We used VASP with PBEsol to calculate the maximum zone-centre phonon frequency without LO shift, volume per atom and minimum optical phonon frequency of 12 crystals of space group Pmmm, and the table summarizes what came out. Unlike the other columns, the mean atomic mass comes straight from the chemical formula and was not calculated.

| crystal | mean atomic mass (u) | max. phonon at Γ, no LO shift (cm⁻¹) | volume per atom (Å³) | min. optical phonon at Γ (cm⁻¹) |
|---|---|---|---|---|
| TiSiO4 | 23 | 895.19 | 9.178 | -128.4 |
| Ge3SnTe4 | 106 | 137.47 | 27.109 | -73.6 |
| MgHg3O4 | 86 | 452.98 | 13.296 | -49.8 |
| LiAlS2 | 25 | 511.92 | 21.002 | -49.6 |
| InCuAu2 | 143 | 162.13 | 16.584 | 43.9 |
| AlFeRe2 | 114 | 372.95 | 13.351 | 66.5 |
| HfSiSn2O8 | 48 | 862.57 | 11.252 | 73.4 |
| Zn2PdPt | 108 | 213.61 | 13.858 | 97.2 |
| Nb2AlCu | 69 | 351.72 | 15.451 | 111.7 |
| Al5Ru | 39 | 424.21 | 14.928 | 131.0 |
| TaCoRhRu | 111 | 232.40 | 13.429 | 137.2 |
| ScTaH2 | 57 | 1484.86 | 11.162 | 142.6 |

Ge3SnTe4 stands out with the largest volume per atom, 27.109 Å³, whereas the smallest value, 9.178 Å³, is found for TiSiO4. The volume per atom and the maximum zone-centre phonon frequency without LO shift broadly move in opposite directions: a larger volume per atom usually comes with a lower maximum zone-centre phonon frequency without LO shift. LiAlS2 and TaCoRhRu go against this tendency: with a volume per atom of 21.002 Å³, LiAlS2 exceeds TaCoRhRu (13.429 Å³) in this respect, yet its maximum zone-centre phonon frequency without LO shift, 511.92 cm⁻¹, is higher than that of TaCoRhRu, 232.40 cm⁻¹. The mean volume per atom is 11.242 Å³ among the 3 crystals that contain oxygen and 16.319 Å³ among those that do not. Although the volume per atom is almost identical for HfSiSn2O8 (11.252 Å³) and ScTaH2 (11.162 Å³), the maximum zone-centre phonon frequency without LO shift is 862.57 cm⁻¹ for the former and 1484.86 cm⁻¹ for the latter. The table lists phonon frequencies, where a negative value marks an imaginary mode. Such a mode shows that the structure as given is not stable.